The density of states near the Fermi level and distance to the site's neighbours of point defects in crystals that contain platinum

Each of the 11 point defects in crystals that contain platinum in the table has its density of states near the Fermi level and distance to the site's neighbours from a calculation with PBEsol, run in the unnamed code.

```
crystal      crystal structure                      defect  DOS within 0.4 eV of the Fermi level (states/eV per atom)  mean distance to neighbours (Å)
NiPt3               Cu3Au type                    4.17% Zn                                                       1.40                           2.6772
CoCuPt2                   Pmmm                    6.25% Pd                                                       0.95                           2.6493
TiPt3                 P6_3/mmc  Pd-doped, cell of 32 atoms                                                       0.54                           2.7543
NiPtGe                    Pmmn                    12.5% Cu                                                       0.45                           2.6571
Al4NiPtIrRu               Pmmm  Ag-doped, cell of 32 atoms                                                       0.35                           2.8088
PtTeSe                      Cm  Sb-doped, cell of 27 atoms                                                       0.34                           2.6654
LiZn3CdPt3               P-4m2  Ag-doped, cell of 32 atoms                                                       0.34                           2.7507
Pt2Sn3                P6_3/mmc                    16.7% Ga                                                       0.31                           2.9590
Al6NiPt3                  P3m1                    16.7% Hg                                                       0.29                           2.6309
Pt2SiGe                     Pm  Pd-doped, cell of 32 atoms                                                       0.26                           2.6836
Pt2Si                    P-62m                    8.33% Ni                                                       0.22                           2.7002
```

Of all entries, Pt2Sn3 with 16.7% Ga shows the largest distance to the site's neighbours and Al6NiPt3 with 16.7% Hg the smallest distance to the site's neighbours. Knowing the distance to the site's neighbours of a crystal here says little about its density of states near the Fermi level. NiPt3 with 4.17% Zn and Pd-doped Pt2SiGe have nearly the same distance to the site's neighbours, 2.6772 Å and 2.6836 Å, but clearly different densities of states near the Fermi level: 1.40 states/eV per atom and 0.26 states/eV per atom.